**Results for crystals that contain tellurium: density of states near the Fermi level and net spin moment per atom**

For 9 crystals that contain tellurium, the density of states near the Fermi level and net spin moment per atom were calculated with PBE using Quantum ESPRESSO, and the results are given below. Before these calculations, all structures had been relaxed with PBEsol. Mean atomic masses are taken from the formulas, while all other values are calculated.

| crystal | DOS within 0.2 eV of the Fermi level (states/eV per atom) | mean atomic mass (u) | net moment per atom (μB) |
|---|---|---|---|
| CrGeTe2 (Pnnm) | 0.27 | 95.0 | 1.00 |
| MnNiTe2 (P-3m1) | 0.56 | 92.2 | 0.82 |
| Co2TeO (P3m1) | 0.66 | 65.4 | 0.67 |
| CoPdTeO (R3m) | 0.62 | 77.2 | 0.60 |
| ZnCoTe2 (R3m) | 0.60 | 94.9 | 0.43 |
| Ti2FeTe3Se (Cm) | 0.83 | 87.6 | 0.27 |
| Ti2Te2O (P-6m2) | 0.89 | 73.4 | 0.23 |
| VPt2Te2Se4 (C2/m) | 0.55 | 112.5 | 0.18 |
| ZrVTe8 (P422) | 0.37 | 116.3 | 0.07 |

Crystals with a higher mean atomic mass mostly have a lower density of states near the Fermi level, though not without exception. Against this tendency, ZnCoTe2 combines a higher mean atomic mass than MnNiTe2 (94.9 u against 92.2 u) with a density of states near the Fermi level that is higher (0.60 states/eV per atom against 0.56 states/eV per atom).